# Calculated mean nearest-neighbour distance and density of states near the Fermi level for crystals of space group Pm-3m

We take 14 crystals of space group Pm-3m and compare their mean nearest-neighbour distance and density of states near the Fermi level, calculated with PBE using ABINIT. Mean atomic mass is read off the composition, so it is not a result of the runs.

```
crystal  mean nearest-neighbour distance (Å)  mean atomic mass (u)  DOS within 0.2 eV of the Fermi level (states/eV per atom)
Cr3GaO                                  2.07                 48.34                                                        1.0
HfIn3N4                                 2.36                 72.37                                                        0.3
Mn3GaC                                  2.06                 49.31                                                        0.8
Mn3AlC                                  2.06                 40.76                                                        0.8
Sc3HfN4                                 2.26                 46.17                                                        0.1
Co3SnC                                  2.08                 61.50                                                        0.8
CdNi3N                                  2.09                 60.50                                                        0.7
Sn                                      3.09                118.71                                                        0.6
Si                                      2.53                 28.09                                                        0.4
Mn3InC                                  2.14                 58.33                                                        1.1
Ge                                      2.71                 72.63                                                        0.5
As                                      2.73                 74.92                                                        0.4
Se                                      2.83                 78.97                                                        0.5
Sb                                      3.11                121.76                                                        0.5
```

Crystals with a larger mean nearest-neighbour distance tend to have a higher mean atomic mass as well, though not in every case. Si breaks this: its mean nearest-neighbour distance is larger than that of Co3SnC, 2.53 Å against 2.08 Å, yet its mean atomic mass is lower, 28.09 u against 61.50 u.